# Crystals that contain thorium: Fermi velocity and Young's modulus

For 14 crystals that contain thorium I ran r2SCAN calculations in the unnamed plane-wave code. The table gives the resulting Fermi velocity and Young's modulus.

| crystal | structure | mean Fermi velocity (×10⁵ m/s) | Young's modulus (GPa) |
|---|---|---|---|
| ThC | rock salt | 4.326 | 195.6 |
| ThS | rock salt | 6.204 | 108.7 |
| ThAg2 | P6/mmm | 4.557 | 97.6 |
| ThPt | Cmcm | 5.817 | 75.6 |
| ThAu | Cmcm | 3.383 | 65.4 |
| ThGa | Cmcm | 3.947 | 118.3 |
| ThN | rock salt | 7.360 | 234.2 |
| ThPt3 | Cu3Au type | 2.175 | 125.9 |
| ThIr | Cmcm | 6.491 | 63.7 |
| ThP | CsCl type | 5.158 | 106.3 |
| ThAs | CsCl type | 4.806 | 96.6 |
| ThAl | Cmcm | 3.662 | 100.9 |
| ThRh | Cmcm | 6.061 | 62.4 |
| ThRh3 | Cu3Au type | 4.617 | 206.3 |

The Young's modulus and the Fermi velocity show no clear connection here. The Young's modulus ranges from 62.4 GPa for ThRh to 234.2 GPa for ThN.